What follows is a table of 9 point defects in crystals that contain oxygen together with their maximum atomic spin moment and gap between filled and empty levels. The values are not measured but calculated, using PBE0 as implemented in VASP 6.6.1. The crystal structures used here had been relaxed beforehand with r2SCAN.

| crystal | crystal structure | defect | max. spin moment of an atom (μB) | gap between filled and empty levels (eV) |
|---|---|---|---|---|
| Mg2Zn3O5 | Imm2 | Mn-doped, cell of 30 atoms | 4.5 | 3.168 |
| Li2MnO3 | C2/m | P-doped, cell of 36 atoms | 3.1 | 2.430 |
| HfTiO4 | P2_12_12 | Hf vacancy, cell of 23 atoms | 0.7 | 2.586 |
| ScTaO4 | P2_1 | 12.5% N | 0.5 | 3.081 |
| TaAgO3 | R-3c | Ta vacancy, cell of 39 atoms | 0.4 | 1.548 |
| WSnO4 | P2_13 | Al-doped, cell of 24 atoms | 0.2 | 2.930 |
| LiBiO3 | R3c | Hf-doped, cell of 40 atoms | 0.2 | 0.000 |
| CaSnO3 | R-3 | 12.5% Ga | 0.2 | 0.988 |
| LuAlO3 | R3c | 25% Cd | 0.1 | 0.000 |

The gap between filled and empty levels broadly follows the maximum atomic spin moment, so that crystals whose maximum atomic spin moment is larger tend to have a gap between filled and empty levels that is larger too. A departure from this tendency is seen for P-doped Li2MnO3 and ScTaO4 with 12.5% N. Of the two, P-doped Li2MnO3 has the larger maximum atomic spin moment, 3.1 μB compared with 0.5 μB, whereas its gap between filled and empty levels, 2.430 eV, is smaller than the 3.081 eV of ScTaO4 with 12.5% N.